For 14 films with (100) faces, the table gives electron affinity, minimum direct gap and ionisation energy. Everything in it was computed with rSCAN in GPAW 26.7.0. The crystal structures were relaxed beforehand with a different method, PBEsol.

```
crystal         crystal structure             film  electron affinity (eV)  minimum direct gap (eV)  ionisation energy (eV)
BaCu2S2(100)               I4/mmm            3.9 Å                   1.639                     0.58                     2.2
HfO2(100)                P4_2/nmc           10.7 Å                   1.764                     4.32                     6.0
CsSrBr3(100)                 Pnma            8.4 Å                   2.057                     4.84                     6.9
Al2O3(100)                   C2/m           11.5 Å                   2.201                     5.29                     7.3
BaLiTeF(100)               P4/nmm            4.5 Å                   2.494                     2.57                     5.1
AlGaO3(100)                  C2/m           17.5 Å                   3.356                     3.90                     7.3
Zn3Se2S(100)               Cmc2_1            5.9 Å                   3.421                     2.98                     6.4
LiSbBr2F2(100)             Pmn2_1            7.8 Å                   3.476                     3.52                     7.0
SiGe(100)                    Iba2  6.8 Å, H-capped                   3.652                     1.06                     4.4
GaAlP2(100)                Pmn2_1            3.8 Å                   3.809                     2.51                     6.2
CuAsS(100)                   Pnma           11.3 Å                   4.224                     0.40                     4.5
AlGa2As3(100)                Imm2           10.1 Å                   4.346                     1.55                     5.4
GaInTeS(100)               Pmn2_1            8.2 Å                   5.003                     0.90                     5.6
TiO2(100)                P4_2/mnm            9.2 Å                   5.316                     2.83                     8.1
```

- At the top end for minimum direct gap is Al2O3(100) with 5.29 eV. At the bottom is CuAsS(100) with 0.40 eV.
- Broadly, the crystals with a higher ionisation energy are the ones with a larger minimum direct gap, though there are exceptions.
- A case that breaks the pattern is TiO2(100). Its ionisation energy is higher than that of HfO2(100) (8.1 eV vs. 6.0 eV), and still its minimum direct gap is smaller, 2.83 eV against 4.32 eV for HfO2(100).
- The same thing happens with AlGaO3(100) and CsSrBr3(100). The ionisation energy of AlGaO3(100) is higher than that of CsSrBr3(100) (7.3 eV vs. 6.9 eV), yet its minimum direct gap is smaller (3.90 eV vs. 4.84 eV).
- For the 4 crystals that contain sulfur, the mean minimum direct gap is 1.22 eV. For all the others it is 3.24 eV.